### Comparing electron affinity, ionisation energy and minimum direct gap across films that contain nitrogen

Below are 10 films that contain nitrogen. Their electron affinity, ionisation energy and minimum direct gap come from calculations with LDA in SIESTA. Before these calculations, the structures had been relaxed with a different method, PBEsol.

```
crystal,crystal structure,film,electron affinity (eV),ionisation energy (eV),minimum direct gap (eV)
YScN2(010),C2/m,8.3 Å,2.57,2.811,0.244
YSc2InN4(100),I-4m2,9.3 Å,2.84,3.812,0.969
Mg2SiSnN4(100),I-4,4.7 Å,3.71,4.605,1.015
In3AsN2(100),Imm2,5.6 Å,4.53,5.102,0.757
InAlN2(100),Pna2_1,8.6 Å,4.46,5.570,1.275
Si2GeN4(010),P2_1/m,7.4 Å,5.04,5.997,0.959
Ga3AlN4(010),Cm,6.3 Å,4.00,6.150,2.147
ZnSiN2(010),Pna2_1,6.2 Å,3.65,6.262,2.927
Si3N4(0001),P6_3/m,5.8 Å,4.10,6.368,2.272
SiGeN2O(010),Cc,11.3 Å,4.37,6.803,2.477
```

The minimum direct gap and the ionisation energy tend to rise together. A crystal with a larger minimum direct gap usually has a higher ionisation energy too. YSc2InN4(100) and In3AsN2(100) go against this trend. The minimum direct gap of YSc2InN4(100) is larger (0.969 eV against 0.757 eV). But its ionisation energy is lower (3.812 eV against 5.102 eV). Mg2SiSnN4(100) and Si2GeN4(010) do not follow the trend either. The ionisation energy of Mg2SiSnN4(100) (4.605 eV) is lower than the ionisation energy of Si2GeN4(010) (5.997 eV). This is even though the minimum direct gap of Mg2SiSnN4(100) (1.015 eV) is larger than that of Si2GeN4(010) (0.959 eV). ZnSiN2(010) has the largest minimum direct gap in the table, at 2.927 eV. YScN2(010) has the smallest minimum direct gap, at 0.244 eV.